This entry collects the work function and density of states near the Fermi level of 9 films that contain boron. The values are results of LDA calculations performed with CP2K. Before these calculations, the structures were relaxed with a different method, PBEsol.

```
crystal,crystal structure,film,work function (eV),DOS within 0.2 eV of the Fermi level (states/eV per atom)
AlBSbN(11-20),R3m,10.2 Å,4.29,0.124
AlB3P4C8(110),–,"11 Å, Al at the surface",4.65,0.131
MnB(001),Pnma,6.1 Å,4.72,0.749
CrB(001),Cmcm,4.3 Å,4.76,0.785
MoB2(10-10),P6_3/mmc,7.6 Å,4.83,0.339
V3B4(100),Immm,7.4 Å,4.99,0.438
AlGa2BN4(110),–,"8 Å, B at the surface",5.43,0.112
CrB4(110),Immm,4.9 Å,5.44,0.511
CoNiB2(100),Pmn2_1,7.4 Å,5.49,0.621
```

Of the crystals in the table, CrB(001) has the highest density of states near the Fermi level, at 0.785 states/eV per atom, and AlGa2BN4(110) the lowest, at 0.112 states/eV per atom. Within this set of crystals, the density of states near the Fermi level shows no evident dependence on the work function. The mean density of states near the Fermi level is 0.122 states/eV per atom for the 3 crystals that contain aluminium, as against 0.574 states/eV per atom for the rest of the table.